### Calculation of mean nearest-neighbour distance and density for crystals of space group P3m1 that contain antimony

The table lists the mean nearest-neighbour distance and density of 15 crystals of space group P3m1 that contain antimony, as calculated at the PBE level with Quantum ESPRESSO. The column for the mean atomic mass is given by the formula and does not depend on the calculations.

<table>
<tr><th>crystal</th><th>mean atomic mass (u)</th><th>mean nearest-neighbour distance (Å)</th><th>density (g/cm³)</th></tr>
<tr><td>AlIn5Sb6</td><td>111.0</td><td>2.82</td><td>5.216</td></tr>
<tr><td>In6SbAs2P3</td><td>87.8</td><td>2.63</td><td>5.021</td></tr>
<tr><td>Al3GaSb4</td><td>79.7</td><td>2.69</td><td>4.410</td></tr>
<tr><td>PdPtSbI</td><td>137.5</td><td>2.80</td><td>9.901</td></tr>
<tr><td>AlGa5Sb6</td><td>92.2</td><td>2.69</td><td>5.086</td></tr>
<tr><td>BSbP2</td><td>48.6</td><td>2.17</td><td>4.014</td></tr>
<tr><td>AlGa3Sb2As2</td><td>78.7</td><td>2.54</td><td>4.889</td></tr>
<tr><td>GaIn5Sb6</td><td>114.5</td><td>2.82</td><td>5.381</td></tr>
<tr><td>Al3Ga3SbN5</td><td>40.2</td><td>1.99</td><td>4.838</td></tr>
<tr><td>GaInSb2</td><td>107.0</td><td>2.74</td><td>5.357</td></tr>
<tr><td>Ga3Sb2P</td><td>80.6</td><td>2.54</td><td>4.998</td></tr>
<tr><td>Ga3InSb4</td><td>101.4</td><td>2.72</td><td>5.329</td></tr>
<tr><td>HgSbS2</td><td>96.6</td><td>2.59</td><td>5.332</td></tr>
<tr><td>Ga2InSb3</td><td>103.3</td><td>2.72</td><td>5.348</td></tr>
<tr><td>HgSbSe2</td><td>120.1</td><td>2.74</td><td>5.668</td></tr>
</table>

Where the density is higher, the mean atomic mass is mostly higher too. HgSbS2 goes against this: its density is higher than that of AlIn5Sb6 (5.332 g/cm³ against 5.216 g/cm³), yet its mean atomic mass is lower (96.6 u against 111.0 u). The highest density in the table is found for PdPtSbI (9.901 g/cm³), and the lowest for BSbP2 (4.014 g/cm³).

Volumes calculated with PBE are usually slightly larger than measured ones, so the densities come out slightly too low.